**Point defects in crystals that contain tungsten: distance to the site's neighbours and change in volume per atom**

The distance to the site's neighbours and change in volume per atom shown here for 9 point defects in crystals that contain tungsten were not measured but calculated, with PBE+D3(BJ) as implemented in VASP 6.6.1.

| crystal | crystal structure | defect | mean distance to neighbours (Å) | change in volume (%) |
|---|---|---|---|---|
| WSeS | R3m | Te-doped, cell of 36 atoms | 2.70 | 2.30 |
| WMo3Se2S6 | P3m1 | Sb-doped, cell of 36 atoms | 2.81 | 0.53 |
| WMo3Se4S4 | R3m | Sb-doped, cell of 24 atoms | 2.74 | -0.09 |
| W3MoSe8 | Pmm2 | 6.25% Br | 2.62 | -0.23 |
| WMoSe2S2 | P-6m2 | 25% As, +1.5% biaxial strain in the (0001) plane | 2.58 | -0.44 |
| WMoTe2S2 | P3m1 | 12.5% P | 2.42 | -0.66 |
| W3MoSe4S4 | Cm | 12.5% Cl | 2.51 | -0.83 |
| WMo3Se5S3 | P3m1 | 20% As | 2.58 | -1.52 |
| NbW2MoSe8 | Imm2 | 12.5% P | 2.42 | -2.23 |

The change in volume per atom was largest for Te-doped WSeS, at 2.30 %, and smallest for NbW2MoSe8 with 12.5% P, at -2.23 %. In most cases, a larger change in volume per atom was accompanied by a larger distance to the site's neighbours. This did not hold for WMoTe2S2 with 12.5% P and WMo3Se5S3 with 20% As. The change in volume per atom of WMoTe2S2 with 12.5% P, -0.66 %, exceeded that of WMo3Se5S3 with 20% As, -1.52 %, but the distance to the site's neighbours of WMoTe2S2 with 12.5% P was smaller, at 2.42 Å against 2.58 Å.